A table of shear modulus and transverse speed of sound for crystals that contain silver

For 9 crystals that contain silver, we calculate the shear modulus and transverse speed of sound with WC, running the calculations in SIESTA 5.4.2, and collect the results in the table below. We take the mean atomic mass straight from each formula rather than from the calculations.

```
crystal      structure  shear modulus (GPa)  transverse speed of sound (km/s)  mean atomic mass (u)
Cs2AgBiBr6       Fm-3m                   10                              1.42                   106
Cs2InAgBr6       Fm-3m                   12                              1.54                    97
InTlAg2S4          I-4                   14                              1.57                    83
GaInAg2Te4         I-4                   15                              1.60                   114
LuAg         CsCl type                   39                              1.87                   141
ZnAg3       Cu3Au type                   36                              1.88                    97
InAgS2            R-3m                   23                              1.94                    72
CuAg3       Cu3Au type                   40                              1.98                    97
Cu5Ag3          I4/mmm                   50                              2.26                    80
```

Between Cs2AgBiBr6, at 10 GPa, and Cu5Ag3, at 50 GPa, lie the shear moduli of all the other crystals. Where the transverse speed of sound is higher, the shear modulus tends to be higher too. The trend does not hold for InAgS2 and LuAg. The transverse speed of sound of InAgS2 (1.94 km/s) exceeds that of LuAg (1.87 km/s), while the shear modulus of InAgS2 (23 GPa) is lower than the 39 GPa of LuAg. The 4 crystals that contain indium have a mean shear modulus of 16 GPa, while the others average 35 GPa.